Computed density and volume per atom across crystals that contain calcium

Below are 11 crystals that contain calcium with their density and volume per atom, as calculated in VASP 6.6.1 with PBE+D3. The mean atomic mass is simply derived from the formula, so it does not depend on the calculations.

```
crystal          structure  density (g/cm³)  mean atomic mass (u)  volume per atom (Å³)
CaCdPb               P-62m             7.17                   120                  27.8
CaTlBi        half-Heusler             7.28                   151                  34.5
CaBe2AsP              C2/m             3.32                    33                  16.4
CaSn3           Cu3Au type             6.24                    99                  26.4
Sr3Ca           Cu3Au type             2.49                    76                  50.5
CaBe2P2              P-3m1             2.56                    24                  15.6
CsCaCl3   cubic perovskite             2.90                    56                  32.0
CaS              rock salt             2.63                    36                  22.8
CaBe2As2             P-3m1             3.99                    42                  17.3
CaMg4O5               Immm             3.50                    22                  10.3
CaBi3           Cu3Au type             9.16                   167                  30.2
```

Of all crystals in the table, Sr3Ca has the largest volume per atom (50.5 Å³) and CaMg4O5 the smallest volume per atom (10.3 Å³). On the whole, the volume per atom and the mean atomic mass go up together: a larger volume per atom tends to come with a higher mean atomic mass. The trend breaks for Sr3Ca and CaBi3. Sr3Ca has a volume per atom of 50.5 Å³ and CaBi3 one of 30.2 Å³, yet the mean atomic mass is 76 u for Sr3Ca and 167 u for CaBi3, so lower for Sr3Ca. The same happens with CsCaCl3 and CaCdPb. Of the two, CsCaCl3 has the larger volume per atom (32.0 Å³ vs. 27.8 Å³), while its mean atomic mass (56 u) is lower than that of CaCdPb (120 u). If we split the table, the 3 crystals that contain beryllium average 16.4 Å³ in volume per atom, and the remaining ones 29.3 Å³.